We calculated the longitudinal speed of sound, bulk modulus and maximum atomic spin moment of 8 crystals that contain sulfur with r2SCAN, using the unnamed code. The results are collected in the table.

```
crystal	structure	longitudinal speed of sound (km/s)	bulk modulus (GPa)	max. spin moment of an atom (μB)
Eu3Te2S	P-3m1	3.488	40.36	6.87
FeCu3Se2S2	P-42m	3.666	38.61	3.14
FeCu3Se2S2	Cmm2	3.703	39.29	3.03
FeCu3S4	P-43m	4.256	43.66	2.94
CsCrS2	R-3m	4.866	57.38	2.88
KCrS2	R-3m	6.002	61.32	2.85
Al2NiS4	C2/m	6.479	87.09	1.41
SrMnSO6	P312	7.164	131.86	2.59
```

On the whole, the maximum atomic spin moment tended to be smaller where the longitudinal speed of sound was higher. SrMnSO6 and Al2NiS4 went against the tendency. The longitudinal speed of sound was higher for SrMnSO6 (7.164 km/s) than for Al2NiS4 (6.479 km/s), while the maximum atomic spin moment of SrMnSO6 (2.59 μB) was larger than that of Al2NiS4 (1.41 μB). At the top of the range for maximum atomic spin moment was Eu3Te2S with 6.87 μB. At the bottom was Al2NiS4 with 1.41 μB.